## Minimum direct gap and surface energy across films that contain indium

For 10 films that contain indium we calculated the minimum direct gap and surface energy with r2SCAN in the unnamed code, and the table collects those values.

```
crystal            crystal structure    film  minimum direct gap (eV)  surface energy (J/m²)
ScAlIn2N4(010)                    Cm   5.1 Å                      1.2                   1.69
GaInAsP(010)                      Cm   8.2 Å                      1.8                   0.55
InCl(001)                       Cmcm  20.3 Å                      1.8                   0.14
ScInCdO4(11-20)                  R3m   8.7 Å                      2.0                   1.13
TaInO4(001)                     P2/c  10.4 Å                      3.3                   1.53
AlInP2(010)                   Pmc2_1  13.8 Å                      2.1                   0.73
Al3InN4(11-20)                  P3m1   8.0 Å                      1.7                   1.85
ScInN2(11-20)                   P3m1   3.6 Å                      2.0                   1.48
AlGaIn4As6(010)                   Cm  18.9 Å                      0.9                   0.61
Ga3In3Sb2As4(010)                 Cm  12.8 Å                      0.8                   0.58
```

If you try to match minimum direct gap against surface energy, nothing systematic comes out here.